Computed effective electron mass, effective hole mass and band gap of crystals that contain oxygen

The table below lists 8 crystals that contain oxygen with their effective electron mass, effective hole mass and band gap. All of these values come from vdW-DF calculations run in SIESTA. One thing to keep in mind is that the structures were relaxed with r2SCAN before these calculations were done.

```
crystal    structure  electron mass (mₑ)  hole mass (mₑ)  band gap (eV)
ZrHf3O8           P1               1.484             2.5          3.929
LaScAl2O6       Imm2               1.753             1.1          3.693
HfSiO4          R-3m               0.879             1.0          1.826
ScInO3           R32               0.374             1.5          3.112
ZrHfO4          R-3m               0.939             0.7          3.477
HfTiO4          R-3m               1.059             0.7          1.583
HfSnO4          R-3m               0.374             1.1          2.388
NbVAg2O6       Fm-3m               0.303             1.6          0.412
```

As a rough pattern, crystals with a larger effective electron mass also tend to have a larger band gap, though not every pair follows it. Not every pair fits. For HfTiO4 the effective electron mass is 1.059 mₑ and for ScInO3 it is 0.374 mₑ, so HfTiO4 is ahead there. Its band gap, however, is smaller: 1.583 eV for HfTiO4, 3.112 eV for ScInO3. The effective electron mass spans from 0.303 mₑ for NbVAg2O6 up to 1.753 mₑ for LaScAl2O6.